# Point defects in crystals that contain nitrogen and their change in volume per atom and distance to the site's neighbours

The table below gives the change in volume per atom and distance to the site's neighbours of 14 point defects in crystals that contain nitrogen. All values come from PBEsol calculations carried out in VASP.

| crystal | crystal structure | defect | change in volume (%) | mean distance to neighbours (Å) |
|---|---|---|---|---|
| Al2GaP2N | P3m1 | Cd-doped, cell of 24 atoms | 1.46 | 2.4103 |
| Hf2Nb2CN3 | Pm | Bi-doped, cell of 32 atoms | 3.30 | 2.3741 |
| Zr2NbN3 | P-3m1 | B-doped, cell of 24 atoms | 1.61 | 2.2972 |
| HfTi2N3 | P-3m1 | 16.7% Zr | 0.24 | 2.2316 |
| AlGaInN3 | P3m1 | 8.33% C | 0.90 | 2.2056 |
| Nb3CN2 | P-6m2 | Ti-doped, cell of 24 atoms | -0.79 | 2.1885 |
| NbN | NiAs type | C-doped, cell of 36 atoms | 0.22 | 2.1863 |
| TiMoN2 | P-3m1 | Hf-doped, cell of 36 atoms | 1.34 | 2.1666 |
| Ti2CN | R-3m | 25% Mo | 1.04 | 2.1614 |
| VMo3N4 | P-3m1 | Ti-doped, cell of 32 atoms | 0.57 | 2.1181 |
| Si3N4 | I-43d | Sb-doped, cell of 28 atoms | 5.04 | 2.0829 |
| Si3Ge2SnN8 | Pm | Sb-doped, cell of 28 atoms | 3.41 | 2.0623 |
| Ge3N4 | I-43d | Hf-doped, cell of 28 atoms | 2.67 | 2.0183 |
| AlGaB3N5 | R3m | Zn-doped, cell of 40 atoms | -0.29 | 1.9023 |

Sb-doped Si3N4 shows the largest change in volume per atom in the table (5.04 %), while Ti-doped Nb3CN2 shows the smallest (-0.79 %). The distance to the site's neighbours does not follow the change in volume per atom in any evident way here.